**Table of maximum gap near the Fermi level and distance to the site's neighbours for point defects in crystals that contain yttrium**

Table 1 lists the maximum gap near the Fermi level and distance to the site's neighbours of 9 point defects in crystals that contain yttrium. I calculated all values with r2SCAN in VASP 6.6.1.

\begin{tabular}{lrrrr}
\hline
crystal & crystal structure & defect & max. gap near the Fermi level (eV) & mean distance to neighbours (Å) \\
\hline
YVO4 & I4\_1/amd & Ta-doped, cell of 36 atoms & 3.4 & 1.841 \\
Y2ScGaN4 & R-3m & Al-doped, cell of 32 atoms & 1.2 & 2.206 \\
Y2PF3 & Cmmm & Si-doped, cell of 24 atoms & 1.0 & 2.853 \\
YSc4GaN6 & P2/m & C-doped, cell of 24 atoms & 0.3 & 2.288 \\
Y2Sc2InN5 & R3m & Sn-doped, cell of 40 atoms & 0.9 & 2.273 \\
YPtSb & half-Heusler & 12.5\% Ge & 0.5 & 2.804 \\
YBi2ClO4 & P4/mmm & I-doped, cell of 32 atoms & 1.8 & 3.660 \\
YScIn2N4 & Cm & 12.5\% Pb & 0.8 & 2.469 \\
YAlAsP & Pmm2 & S-doped, cell of 32 atoms & 0.9 & 2.609 \\
\hline
\end{tabular}

At 3.4 eV, the maximum gap near the Fermi level of Ta-doped YVO4 is the largest in the table. The smallest maximum gap near the Fermi level, 0.3 eV, belongs to C-doped YSc4GaN6. Knowing the distance to the site's neighbours of a crystal here gives no clear indication of its maximum gap near the Fermi level.